### Single layers and their band gap and electron affinity

Below are 15 single layers. We calculated their band gap and electron affinity with PBE0@PBE, using GPAW 26.7.0. Before these calculations, the structures were relaxed with a different method, PBEsol.

```
crystal,band gap (eV),electron affinity (eV)
ZrHfSe4,1.8,4.4
PtSnSeS3,2.4,4.2
WO2,2.8,4.2
Bi3SbTe6,1.9,3.9
InI3,3.5,3.9
Sb2Se3,1.9,3.8
LiBrO4,6.4,3.6
SnSeO4,5.5,3.5
GeP,3.0,3.2
CdCl2,6.2,3.1
SnSO4,6.3,2.9
PbTe,2.2,2.8
Pb3SO6,4.4,2.6
YCl3,7.5,2.2
LiClO4,8.8,0.9
```

Compare the electron affinity and band gap columns. Mostly, where the electron affinity is larger, the band gap is smaller. The trend is not strict. For LiBrO4 the electron affinity is 3.6 eV, for PbTe it is 2.8 eV. So LiBrO4 has the larger electron affinity. But the band gap of LiBrO4 (6.4 eV) is larger than that of PbTe (2.2 eV).